Effective electron mass and minimum direct gap across crystals that contain gallium

The values below are calculated with rSCAN in VASP and cover the effective electron mass and minimum direct gap of 7 crystals that contain gallium. We use crystal structures that were previously relaxed with PBEsol. The mean atomic mass follows from the formula alone and is not a result of the calculations.

```
crystal            electron mass (mₑ)  mean atomic mass (u)  minimum direct gap (eV)
AlGa7Sb8 (P-4m2)                0.035                  93.1                      0.6
Y2Ga3N5 (I4/mmm)                0.286                  45.7                      0.9
GaBP2 (P3m1)                    0.316                  35.6                      1.3
Al3Ga3InAs7 (Cm)                0.085                  66.4                      1.3
GaIn3O6 (R32)                   0.196                  51.0                      2.1
Sc2GaInO6 (P-3m1)               0.316                  37.0                      2.8
GaB2N3 (Imm2)                   0.416                  22.2                      3.7
```

The data show a broad trend in which the effective electron mass is smaller where the mean atomic mass is higher. The largest effective electron mass belongs to GaB2N3, with 0.416 mₑ. At the other end, the effective electron mass of AlGa7Sb8 is smallest, with 0.035 mₑ.